For 10 crystals that contain carbon, the degree of spin polarisation near the Fermi level, net spin moment per atom and density of states near the Fermi level were calculated with LDA. The calculations were run in CP2K 2026.2, and the results are collected in the table. All structures had been relaxed beforehand, with PBEsol. The mean atomic mass column is obtained from the formula alone, not from the calculations.

<table>
<tr><th>crystal</th><th>degree of spin polarisation (%)</th><th>net moment per atom (μB)</th><th>DOS within 0.2 eV of the Fermi level (states/eV per atom)</th><th>mean atomic mass (u)</th></tr>
<tr><td>In2Co3Ni3C2 (P-4m2)</td><td>2.3</td><td>0.0</td><td>0.79</td><td>61</td></tr>
<tr><td>Fe2C (Pnnm)</td><td>54.1</td><td>1.1</td><td>0.80</td><td>41</td></tr>
<tr><td>Ti2CrCN2 (P-3m1)</td><td>17.0</td><td>0.4</td><td>0.30</td><td>31</td></tr>
<tr><td>ZnCr4SnC2 (P-6m2)</td><td>2.7</td><td>0.2</td><td>0.88</td><td>52</td></tr>
<tr><td>Cr3Fe3Ni2C2 (P-4m2)</td><td>1.4</td><td>0.1</td><td>1.68</td><td>46</td></tr>
<tr><td>Cr4AlPbC2 (P-6m2)</td><td>6.4</td><td>0.3</td><td>0.93</td><td>58</td></tr>
<tr><td>Fe6Ge2C (P-62m)</td><td>70.1</td><td>1.4</td><td>0.70</td><td>55</td></tr>
<tr><td>AlFe3C (Pm-3m)</td><td>63.9</td><td>0.6</td><td>0.89</td><td>41</td></tr>
<tr><td>Cr4AlSnC2 (P-6m2)</td><td>9.4</td><td>0.1</td><td>0.94</td><td>47</td></tr>
<tr><td>VTl2CS (P-6m2)</td><td>58.5</td><td>0.2</td><td>0.61</td><td>101</td></tr>
</table>

In general, the net spin moment per atom is larger where the degree of spin polarisation near the Fermi level is higher. Cr4AlSnC2 and ZnCr4SnC2 go against this. Although the degree of spin polarisation near the Fermi level of Cr4AlSnC2 (9.4 %) is higher than that of ZnCr4SnC2 (2.7 %), a smaller net spin moment per atom is obtained for Cr4AlSnC2: 0.1 μB against 0.2 μB.

For VTl2CS and Ti2CrCN2, too, the tendency does not hold. The degree of spin polarisation near the Fermi level of VTl2CS is higher (58.5 % against 17.0 %), but a net spin moment per atom of 0.2 μB is calculated for VTl2CS, which is smaller than the 0.4 μB obtained for Ti2CrCN2. Among the listed crystals, the degree of spin polarisation near the Fermi level is highest for Fe6Ge2C, at 70.1 %, and lowest for Cr3Fe3Ni2C2, at 1.4 %. A mean degree of spin polarisation near the Fermi level of 7.4 % is found for the 5 crystals that contain chromium, compared with 49.8 % for the rest.